Computed maximum shift of a host atom, outward shift of the neighbours and maximum gap near the Fermi level for a set of scandium vacancies

Calculations with PBEsol in VASP provided the maximum shift of a host atom, outward shift of the neighbours and maximum gap near the Fermi level of 16 scandium vacancies, which are presented in the following table.

\begin{tabular}{lrrrrr}
\hline
crystal & crystal structure & defect & max. shift of a host atom (Å) & mean outward shift of neighbours (Å) & max. gap near the Fermi level (eV) \\
\hline
Sc2AlGaO6 & R3 & Sc vacancy (site 2 of 2), cell of 39 atoms & 0.212 & 0.178 & 4.268 \\
LaYSc2O6 & R3 & Sc vacancy (site 1 of 2), cell of 29 atoms & 1.658 & 0.246 & 3.680 \\
Sc2GaIn2N5 & R3m & Sc vacancy (site 1 of 2), cell of 29 atoms & 0.142 & 0.138 & 1.808 \\
Sc2AlGaN4 & I-4 & Sc vacancy (site 2 of 2), cell of 31 atoms & 0.437 & 0.422 & 1.557 \\
ScAlN2 & P4/mmm & Sc vacancy, cell of 31 atoms & 0.079 & 0.041 & 1.390 \\
YSc4In2N7 & Cm & Sc vacancy (site 4 of 4), cell of 27 atoms & 0.212 & 0.176 & 1.273 \\
Sc4AlInN6 & Cm & Sc vacancy (site 2 of 4), cell of 35 atoms & 0.150 & 0.123 & 1.262 \\
ScBiTeO2 & Fmm2 & Sc vacancy, −2\% biaxial strain in the (110) plane, cell of 24 atoms & 0.177 & 0.159 & 1.208 \\
YSc3InN5 & Imm2 & Sc vacancy (site 2 of 3), cell of 29 atoms & 0.191 & 0.174 & 1.152 \\
YSc2InN4 & R3m & Sc vacancy (site 1 of 2), cell of 31 atoms & 0.152 & 0.150 & 1.055 \\
ScInN2 & P4/nmm & Sc vacancy, cell of 31 atoms & 0.209 & 0.145 & 0.936 \\
LaLuSc2Se6 & P3m1 & Sc vacancy (site 2 of 2), cell of 29 atoms & 0.208 & 0.021 & 0.788 \\
Sc3AlN4 & C2/m & Sc vacancy (site 1 of 2), cell of 31 atoms & 0.197 & 0.136 & 0.741 \\
Sc4AlN5 & I4/m & Sc vacancy, cell of 29 atoms & 0.195 & 0.129 & 0.569 \\
YSc2Al2N5 & R3m & Sc vacancy (site 1 of 2), cell of 39 atoms & 0.131 & 0.125 & 0.501 \\
ScAuSn & half-Heusler & Sc vacancy, cell of 23 atoms & 0.056 & 0.012 & 0.276 \\
\hline
\end{tabular}

With a maximum shift of a host atom of 1.658 Å, the Sc vacancy in LaYSc2O6 stands at the top of the set. The Sc vacancy in ScAuSn stands at the bottom, with 0.056 Å. Crystals with a larger outward shift of the neighbours tend to have a larger maximum shift of a host atom as well, although the trend is not without exceptions.

The Sc vacancy in Sc2GaIn2N5 and the Sc vacancy in LaLuSc2Se6 go against this tendency. The Sc vacancy in Sc2GaIn2N5 has the larger outward shift of the neighbours of the two (0.138 Å against 0.021 Å). Yet its maximum shift of a host atom is smaller: 0.142 Å against 0.208 Å. The mean maximum shift of a host atom is 0.682 Å for the 3 entries that contain oxygen and 0.181 Å for all other entries.